# Minimum direct gap, density and effective hole mass calculated for crystals that contain aluminium

Calculated values of the minimum direct gap, density and effective hole mass are reported for 9 crystals that contain aluminium. All calculations were performed with VASP 6.6.1 at the PBEsol level.

| crystal | minimum direct gap (eV) | density (g/cm³) | hole mass (mₑ) |
|---|---|---|---|
| MgHfAl2O6 (Imm2) | 3.9 | 6.183 | 1.3 |
| ScAlInN3 (C2/m) | 2.0 | 5.903 | 0.6 |
| AlTlAsP (Cc) | 0.4 | 5.663 | 0.1 |
| AlInAs2 (I-42d) | 0.7 | 4.777 | 0.1 |
| LuAlGa2S6 (R3) | 1.3 | 4.630 | 0.9 |
| Al2BAsN4 (Cm) | 1.7 | 4.300 | 1.0 |
| Sc3Al2InN6 (P31m) | 2.4 | 4.146 | 1.3 |
| YAl5N6 (P3m1) | 2.6 | 3.697 | 0.9 |
| Al8As5P3 (Amm2) | 1.3 | 3.230 | 0.3 |

A mean effective hole mass of 0.4 mₑ is found for the 4 crystals that contain arsenic, and of 1.0 mₑ for the others. As a general tendency, crystals whose minimum direct gap is larger also have a larger effective hole mass. One counterexample is found in ScAlInN3, whose minimum direct gap is larger than that of LuAlGa2S6 (2.0 eV against 1.3 eV) while its effective hole mass is smaller (0.6 mₑ against 0.9 mₑ).